Calculated values of interlayer binding energy and mean nearest-neighbour distance are reported here for 10 sheets that contain selenium. They were obtained with CP2K 2026.2 at the LDA level.

```
crystal,form,binding energy of the two layers (J/m²),mean nearest-neighbour distance (Å)
InSe,"turned 180°, Se over In",0.159,2.6256
ScGe2SbSe5,"parallel, Se over Se",0.118,2.7079
BiSbTeSe2,"parallel, Se over Bi",0.214,2.8820
MoSe2,"turned 180°, Se over Se",0.117,2.5094
GeSb2Se4,"parallel, Se over Sb",0.221,2.7481
In2SeS,"turned 180°, S over Se",0.077,2.5631
MoTeSe,"turned 180°, Te over Mo",0.263,2.5835
TiSe2,"parallel, Se over Se",0.142,2.5137
GaInSe2,"turned 180°, Se over Se",0.077,2.5351
Ga2SeS,"parallel, Se over S",0.076,2.3764
```

BiSbTeSe2 shows the largest mean nearest-neighbour distance of all entries, 2.8820 Å. At the other end of the range lies Ga2SeS, with 2.3764 Å. On the whole, the interlayer binding energy tends to be higher where the mean nearest-neighbour distance is larger.

The trend does not hold for ScGe2SbSe5 and MoTeSe. The mean nearest-neighbour distance is larger for ScGe2SbSe5 (2.7079 Å) than for MoTeSe (2.5835 Å), but the interlayer binding energy of ScGe2SbSe5, 0.118 J/m², is lower than the 0.263 J/m² of MoTeSe. In2SeS and TiSe2 also run counter to the trend: although the mean nearest-neighbour distance of In2SeS is larger (2.5631 Å compared with 2.5137 Å), its interlayer binding energy, at 0.077 J/m², is lower than that of TiSe2, at 0.142 J/m².